We begin with a table of 14 crystals that contain lead and their formation energy, density and volume per atom. The values come from calculations with MACE-MPA-0, carried out in MACE 0.3.16.

```
crystal	formation energy (eV/atom)	density (g/cm³)	volume per atom (Å³)
Pb3SeO2 (I4/mmm)	-0.7349	8.922	22.73
Ba3Nb2PbO9 (P6_3/mmc)	-2.7135	5.997	17.52
Pb5Te2Se3 (C2/m)	-0.5079	7.856	32.30
Cs2SnPbBr6 (P4/mmm)	-1.4219	4.210	42.25
CdPbSe2 (I4/mcm)	-0.4400	7.564	26.21
HgPb2TeSe2 (Immm)	-0.3436	8.267	30.15
ZrRuPb2O6 (I4/m)	-1.8554	8.543	13.66
Cd2SnPb2S5 (R3m)	-0.4940	6.369	23.94
LaAgPbTeO6 (F-43m)	-1.5055	7.691	14.63
ScPb2SbO6 (P4/mmm)	-1.9598	8.126	13.84
Zr3Ti2Pb5O15 (R3m)	-2.5261	7.595	14.39
Sc2ZrPbO6 (Pmn2_1)	-3.0808	6.226	12.92
Cd2Pb2Te2SeS (Pm)	-0.4108	6.345	32.89
Li2MgPbAsPO8 (P3)	-2.1771	4.835	11.76
```

If we compare the volume per atom with the formation energy, we see a general tendency for a larger volume per atom to come with a higher formation energy. Ba3Nb2PbO9 and ZrRuPb2O6 are one example that goes against this tendency. Ba3Nb2PbO9 has the larger volume per atom (17.52 Å³ against 13.66 Å³), but its formation energy is lower: -2.7135 eV/atom against -1.8554 eV/atom.